Lattice parameter a, density and minimum direct gap of crystals of space group I-4 that contain oxygen from calculation

Collected here are the lattice parameter a, density and minimum direct gap of 6 crystals of space group I-4 that contain oxygen. None of the values is taken from experiment, since each was obtained in a WC calculation with GPAW.

```
crystal  a (Å)  density (g/cm³)  minimum direct gap (eV)
BSbO4     4.78              4.1                    3.177
BAsO4     4.53              3.6                    4.886
BPO4      4.39              2.7                    7.539
BNO4      4.01              3.1                    6.613
SnSiO4    5.27              3.3                    3.591
GaPO4     4.95              3.0                    4.789
```

On the whole, the lattice parameter a is smaller where the minimum direct gap is larger, even if not every pair of crystals follows this pattern. An exception to the trend appears when BPO4 is compared with BNO4. The minimum direct gap of BPO4, 7.539 eV, is larger than that of BNO4, 6.613 eV, and still its lattice parameter a is larger, 4.39 Å against 4.01 Å.

The series BNO4 4.01 Å, BPO4 4.39 Å, BAsO4 4.53 Å, BSbO4 4.78 Å differs only in one element, which moves down a group of the periodic table, and the lattice parameter a grows with every step. Of all the crystals listed, SnSiO4 shows the largest lattice parameter a (5.27 Å) and BNO4 the smallest (4.01 Å).